# Crystals that contain oxygen: band gaps

For 8 crystals that contain oxygen I ran PBEsol+D3(BJ) calculations in GPAW. The table gives the resulting band gaps. Structural relaxation was done separately, with r2SCAN. The mean atomic mass is not computed. I derived it from the formula.

| crystal | band gap (eV) | mean atomic mass (u) |
|---|---|---|
| Li3Cu5O4 (C2) | 1.39 | 33.55 |
| AgGeBO4 (I-4) | 1.70 | 36.47 |
| Mg2Zn2CdO5 (Imm2) | 1.12 | 37.18 |
| ZnCdSiGeO6 (R3) | 2.45 | 37.45 |
| MgSb2O6 (P4_2/mnm) | 1.42 | 40.42 |
| MgSb2O6 (Cmmm) | 0.60 | 40.42 |
| MgZn3Cd2O6 (Cm) | 0.47 | 45.10 |
| HgO2 (Pa-3) | 0.00 | 77.53 |

Crystals with a larger band gap mostly have a lower mean atomic mass. Compare ZnCdSiGeO6 and Li3Cu5O4. The band gap of ZnCdSiGeO6 is larger (2.45 eV against 1.39 eV), but its mean atomic mass, 37.45 u, is higher than that of Li3Cu5O4, 33.55 u. A further case is MgSb2O6 (P4_2/mnm) and Mg2Zn2CdO5. MgSb2O6 (P4_2/mnm) has a larger band gap than Mg2Zn2CdO5 (1.42 eV vs. 1.12 eV), while its mean atomic mass is higher (40.42 u vs. 37.18 u). The band gap ranges from 0.00 eV for HgO2 to 2.45 eV for ZnCdSiGeO6.